## Calculated mean nearest-neighbour distance, band gap and density of crystals that contain beryllium

This table gives the mean nearest-neighbour distance, band gap and density of 15 crystals that contain beryllium. All values were calculated with PBEsol using Quantum ESPRESSO 7.5.

| crystal | structure | mean nearest-neighbour distance (Å) | band gap (eV) | density (g/cm³) |
|---|---|---|---|---|
| BeH2 | rutile | 1.5657 | 3.29 | 1.10 |
| ZnBe2F6 | C222 | 1.5892 | 5.98 | 2.42 |
| ScBe5 | P6/mmm | 2.2520 | 0.00 | 2.43 |
| Be4Se3S | P-43m | 2.1581 | 2.38 | 3.92 |
| BaBeSe2 | P3m1 | 2.4481 | 0.81 | 4.44 |
| ZnBe3Se4 | R3m | 2.2406 | 2.03 | 4.65 |
| La2Be3As4 | P-6m2 | 2.3697 | 0.00 | 4.72 |
| BaBeTe2 | P3m1 | 2.6626 | 0.82 | 4.76 |
| Zn3BeSe4 | P3m1 | 2.3559 | 1.68 | 5.16 |
| BeCd3Te4 | P-43m | 2.5975 | 1.20 | 5.76 |
| BeCu | CsCl type | 2.3042 | 0.00 | 6.39 |
| BeCo | CsCl type | 2.2207 | 0.00 | 6.69 |
| BeCo2Si | Heusler | 2.2976 | 0.00 | 6.89 |
| BeCd2 | C2/c | 2.5501 | 0.00 | 7.68 |
| BeCd5 | R32 | 2.8735 | 0.00 | 8.35 |

Crystals with a higher density tend to have a smaller band gap, although the trend is not without exceptions. This does not hold for Zn3BeSe4 and ScBe5. Although the density of Zn3BeSe4 is higher (5.16 g/cm³ compared with 2.43 g/cm³), its band gap of 1.68 eV is larger than the 0.00 eV of ScBe5. A similar departure occurs for BeCd3Te4 relative to La2Be3As4: the density is higher for BeCd3Te4 (5.76 g/cm³ versus 4.72 g/cm³), but the band gap is larger for BeCd3Te4 (1.20 eV versus 0.00 eV).